This table covers 10 crystals of space group R-3m that contain nitrogen. The columns give density, minimum direct gap and volume per atom, calculated with r2SCAN in the unnamed code.

\begin{tabular}{lrrr}
\hline
crystal & density (g/cm³) & minimum direct gap (eV) & volume per atom (Å³) \\
\hline
GaIn4N5 & 8.3 & 0.732 & 11.97 \\
Y3In2N5 & 6.8 & 2.075 & 13.79 \\
Y2GaInN4 & 6.8 & 2.235 & 12.78 \\
Y2ScInN4 & 6.1 & 1.859 & 13.30 \\
Y3AlN4 & 5.6 & 1.603 & 13.05 \\
Al4InN5 & 5.3 & 3.836 & 9.10 \\
Sc4GaN5 & 4.8 & 1.731 & 10.97 \\
Si5GeN8 & 4.5 & 3.052 & 8.52 \\
Sc4AlN5 & 4.3 & 1.715 & 10.75 \\
MgTiN2 & 4.3 & 1.717 & 9.77 \\
\hline
\end{tabular}

- Crystals with a higher density mostly have a larger volume per atom as well.
- Compare GaIn4N5 and Y2ScInN4. For GaIn4N5, the density is 8.3 g/cm³, for Y2ScInN4 it is 6.1 g/cm³. So the density of GaIn4N5 is higher. But the volume per atom of GaIn4N5, 11.97 Å³, is smaller than that of Y2ScInN4, 13.30 Å³.
- Mean atomic mass (u) divided by volume per atom (Å³) gives the density. A factor of 1.6605 turns this into g/cm³.
- 5 crystals contain indium. Their mean density is 6.7 g/cm³. For the others it is 4.7 g/cm³.